Below are PBE values of Debye temperature, electronic permittivity and Young's modulus for 9 crystals of space group Amm2, obtained with VASP.

| crystal | elastic Debye temperature (K) | electronic relative permittivity | Young's modulus (GPa) |
|---|---|---|---|
| Li8SiGeO8 | 682 | 2.850 | 131.47 |
| Al4AsP3 | 491 | 8.461 | 113.81 |
| KNbO3 | 444 | 5.137 | 116.93 |
| Al4As3P | 413 | 9.155 | 104.31 |
| BaCaTi4Pb2O12 | 367 | 5.500 | 103.58 |
| Mg2ZnCdO4 | 364 | 3.825 | 80.83 |
| Li2TaNbO6 | 301 | 3.299 | 57.43 |
| ZrTiPb2O6 | 257 | 6.142 | 69.39 |
| NbInPb2O6 | 234 | 5.625 | 64.04 |

Al4As3P has the highest electronic permittivity (9.155), Li8SiGeO8 the lowest (2.850). Across the table, the Debye temperature gives little indication of the electronic permittivity. Calculations of this kind cannot confirm that every crystal here can be made. Some exist only on paper.